### Maximum atomic spin moment and maximum gap near the Fermi level for point defects in crystals that contain nitrogen

Listed: 14 point defects in crystals that contain nitrogen, with their maximum atomic spin moment and maximum gap near the Fermi level from PBE calculations in GPAW 26.7.0. The geometries used here come from a relaxation with PBEsol.

\begin{tabular}{lrrrr}
\hline
crystal & crystal structure & defect & max. spin moment of an atom (μB) & max. gap near the Fermi level (eV) \\
\hline
Si5GeN8 & I-4 & N vacancy (next to 1 Ge and 2 Si), cell of 27 atoms & 0.164 & 1.25 \\
Ge3N4 & P31c & Ge vacancy (site 1 of 2), cell of 27 atoms & 0.323 & 1.36 \\
Si3N4 & P6\_3/m & S-doped, cell of 42 atoms & 0.048 & 2.84 \\
Si3Ge3N8 & R3 & N vacancy (next to 3 Ge), cell of 27 atoms & 0.077 & 1.60 \\
SiGeN2O & Cm & N vacancy (next to 1 Ge and 2 Si), cell of 29 atoms & 0.165 & 1.66 \\
GaN & wurtzite & N interstitial, cell of 37 atoms & 0.210 & 0.47 \\
SiGeSnN4 & Cc & In-doped, cell of 28 atoms & 0.069 & 1.49 \\
BN & – & O-doped, sheet, cell of 32 atoms & 0.035 & 4.49 \\
Ga3AlN4 & P3m1 & Cd-doped, +3\% biaxial strain in the (0001) plane, cell of 32 atoms & 0.072 & 1.73 \\
TiSiGe2N4O2 & P1 & 25\% C & 0.232 & 1.47 \\
GaAlN2 & C222 & Al vacancy, −1.5\% biaxial strain in the (110) plane, cell of 31 atoms & 0.225 & 2.16 \\
Si2GeN4 & Cc & Si vacancy (site 1 of 2), cell of 27 atoms & 0.276 & 2.43 \\
GaAl3N4 & Pm-3m & Ti-doped, cell of 32 atoms & 0.681 & 2.75 \\
AlGa2N3 & I-4m2 & Ge-doped, cell of 30 atoms & 0.132 & 1.02 \\
\hline
\end{tabular}

Maximum gap near the Fermi level: maximum 4.49 eV (O-doped BN), minimum 0.47 eV (the N interstitial in GaN). In this table, maximum gap near the Fermi level and maximum atomic spin moment show no clear relation.